The table below lists the gap between filled and empty levels, outward shift of the neighbours and maximum shift of a host atom of 7 point defects in crystals that contain oxygen, all calculated with r2SCAN in VASP 6.6.1.

```
crystal    crystal structure                                      defect  gap between filled and empty levels (eV)  mean outward shift of neighbours (Å)  max. shift of a host atom (Å)
Sr2TaInO6               C2/m                Sr vacancy, cell of 29 atoms                                       0.0                                 0.263                           0.31
ZrMnO3                   R3c                Mn vacancy, cell of 39 atoms                                       0.7                                 0.187                           0.28
Mg3ZnO4                 Cmmm                Zn vacancy, cell of 31 atoms                                       0.0                                 0.107                           0.11
Zn2Ni3O8              P6_3mc  Zn vacancy (6-fold site), cell of 25 atoms                                       0.0                                 0.068                           0.08
MgO                rock salt                 O vacancy, cell of 31 atoms                                       3.8                                 0.012                           0.01
HfGeSn2O8               Imm2   O vacancy (site 2 of 4), cell of 35 atoms                                       1.9                                -0.053                           0.36
SiGeSn2O8                 C2         Si-on-Sn antisite, cell of 24 atoms                                       3.6                                -0.320                           0.37
```

There is a general tendency for the gap between filled and empty levels to be smaller in crystals whose outward shift of the neighbours is larger. The tendency does not hold for every pair. The Mn vacancy in ZrMnO3 has the larger outward shift of the neighbours (0.187 Å against 0.068 Å for the Zn vacancy in Zn2Ni3O8), yet its gap between filled and empty levels of 0.7 eV is larger than that of the Zn vacancy in Zn2Ni3O8, at 0.0 eV.